Table 1 gives calculated values of shear modulus, bulk modulus and mean nearest-neighbour distance for 11 crystals that contain germanium. The calculations used r2SCAN+D3(BJ)-ATM and were run in the unnamed code.

| crystal | structure | shear modulus (GPa) | bulk modulus (GPa) | mean nearest-neighbour distance (Å) |
|---|---|---|---|---|
| GeSeS | P3m1 | 23.4 | 37.40 | 2.4681 |
| BaLi2GeSe4 | I-42m | 20.1 | 37.67 | 2.5421 |
| BaAg2GeSe4 | I222 | 16.0 | 39.55 | 2.5465 |
| BaLiAgGeSe4 | I-4 | 17.9 | 40.47 | 2.5522 |
| LaTaGe2O8 | I-4m2 | 68.2 | 189.28 | 1.8357 |
| LaTaSiGeO8 | I-4m2 | 77.7 | 201.90 | 1.7804 |
| Ge3Sn3N8 | R-3m | 143.1 | 213.60 | 1.9694 |
| SiGeSn2O8 | Imm2 | 109.8 | 229.27 | 1.8529 |
| HfSiGeSnO8 | Imm2 | 109.3 | 232.98 | 1.8564 |
| GeO2 | rutile | 149.9 | 256.42 | 1.8752 |
| SiGeO4 | P-42_1m | 184.9 | 285.23 | 1.7861 |

Where the shear modulus is higher, the bulk modulus is usually higher as well. One exception concerns GeSeS and BaAg2GeSe4. Of the two, GeSeS has the higher shear modulus, at 23.4 GPa compared with 16.0 GPa. Its bulk modulus of 37.40 GPa is nevertheless lower than the 39.55 GPa found for BaAg2GeSe4. The tendency also fails for Ge3Sn3N8 and HfSiGeSnO8. Of the two, Ge3Sn3N8 has the higher shear modulus, at 143.1 GPa, while HfSiGeSnO8 has 109.3 GPa. The bulk modulus of Ge3Sn3N8, at 213.60 GPa, is lower than that of HfSiGeSnO8, at 232.98 GPa. The mean shear modulus is 19.4 GPa over the 4 crystals that contain selenium. Over all other crystals it is 120.4 GPa. At 184.9 GPa, the shear modulus of SiGeO4 is the highest in the set. At 16.0 GPa, that of BaAg2GeSe4 is the lowest.